# Results for crystals of space group Cmmm: maximum atomic spin moments

Below are calculated values for 15 crystals of space group Cmmm. The table gives the maximum atomic spin moments, computed with PBE in FLEUR MaX-R8.1. Before these calculations, the structures had been relaxed with PBEsol. The mean atomic mass comes from the formula, not from the calculations.

| crystal | max. spin moment of an atom (μB) | mean atomic mass (u) |
|---|---|---|
| YNi2Pt3 | 0.0 | 131.92 |
| EuAg3Au2 | 6.8 | 144.92 |
| FeCo | 2.6 | 57.39 |
| MnFeNi6 | 3.2 | 57.87 |
| NbV3O8 | 1.2 | 31.14 |
| NiAg | 0.3 | 83.28 |
| TaVCo6 | 1.0 | 73.19 |
| FeAg | 2.8 | 81.86 |
| CoNiPt2 | 1.9 | 126.95 |
| HfNb2VO8 | 1.6 | 45.27 |
| Fe3Co2Ni | 2.7 | 57.35 |
| EuAg4Au | 6.8 | 130.07 |
| Mn2Ni5Pt | 3.1 | 74.80 |
| MnCo | 1.8 | 56.94 |
| AlFeCo2 | 2.8 | 50.17 |

In this table, the mean atomic mass and the maximum atomic spin moment show no clear relation.